We calculated the distance to the site's neighbours, density of states near the Fermi level and change in volume per atom of 8 point defects in crystals that contain ruthenium. The method was r2SCAN, and the program was the unnamed code.

| crystal | crystal structure | defect | mean distance to neighbours (Å) | DOS within 0.4 eV of the Fermi level (states/eV per atom) | change in volume (%) |
|---|---|---|---|---|---|
| YRu2Si2 | I4/mmm | Ca-doped, cell of 25 atoms | 3.231 | 0.4 | 0.4 |
| TiVRuC | P-3m1 | 12.5% Ir | 2.790 | 0.7 | 0.1 |
| PtRu5 | P-6m2 | Ag-doped, +1.5% biaxial strain in the (0001) plane, cell of 24 atoms | 2.742 | 1.0 | 0.5 |
| NbRu3 | Cu3Au type | V-doped, cell of 32 atoms | 2.671 | 1.0 | -0.9 |
| Al2CoRu | Heusler | Zn-doped, cell of 32 atoms | 2.590 | 0.3 | 0.4 |
| NiIr2RuSi8 | Cmmm | Ga-doped, cell of 24 atoms | 2.588 | 0.3 | 1.5 |
| BaRuO3 | R-3m | Bi-doped, cell of 30 atoms | 2.307 | 0.6 | 6.8 |
| Sr2RuSnO6 | I4/m | Pb-doped, cell of 40 atoms | 2.200 | 0.2 | 1.7 |

As a rule, the distance to the site's neighbours is smaller where the change in volume per atom is larger. The rule does not always hold. Compare Ca-doped YRu2Si2 and V-doped NbRu3: change in volume per atom 0.4 % and -0.9 %, distance to the site's neighbours 3.231 Å and 2.671 Å. Here the crystal with the larger change in volume per atom has the larger distance to the site's neighbours, against the trend. The change in volume per atom is largest for Bi-doped BaRuO3 (6.8 %) and smallest for V-doped NbRu3 (-0.9 %).